### Bulk moduli across crystals that contain silicon

We calculated the bulk moduli for 15 crystals that contain silicon, using LDA in CP2K, and collected the results in the table that follows. We didn't calculate the mean atomic mass. You can read it off the chemical formula.

```
crystal    structure  bulk modulus (GPa)  mean atomic mass (u)
SiC3           P-4m2               301.1                    16
Si5GeC2        P-42m               132.8                    30
Si5Ge           Imm2                93.2                    36
VSi2          P6_422               193.1                    36
Si5Ge2C        P-42m               108.4                    37
Si3SnC2         P321               143.5                    38
Si5Ge3          Amm2                80.5                    45
Si6GeSn           Cm                85.6                    45
Si3Sn           C2/m                80.4                    51
Si5GeSn2        Amm2                77.4                    56
Si5Sn3         P-43m                72.6                    62
ZrSiSe        P4/nmm               127.8                    66
Si3Ge3Sn2       P3m1                70.3                    67
SiGe2Sn        P-4m2                68.9                    73
Si2Ge3Pb        Imm2                70.2                    80
```

SiC3 comes out with the highest bulk modulus in the table, 301.1 GPa, while SiGe2Sn has the lowest, 68.9 GPa. Looking across the table, a higher mean atomic mass tends to come with a lower bulk modulus. An exception is ZrSiSe: its mean atomic mass is higher than that of Si5Ge3 (66 u against 45 u), yet its bulk modulus is higher (127.8 GPa against 80.5 GPa). The 4 crystals that contain carbon have a mean bulk modulus of 171.5 GPa, while the others average 92.7 GPa.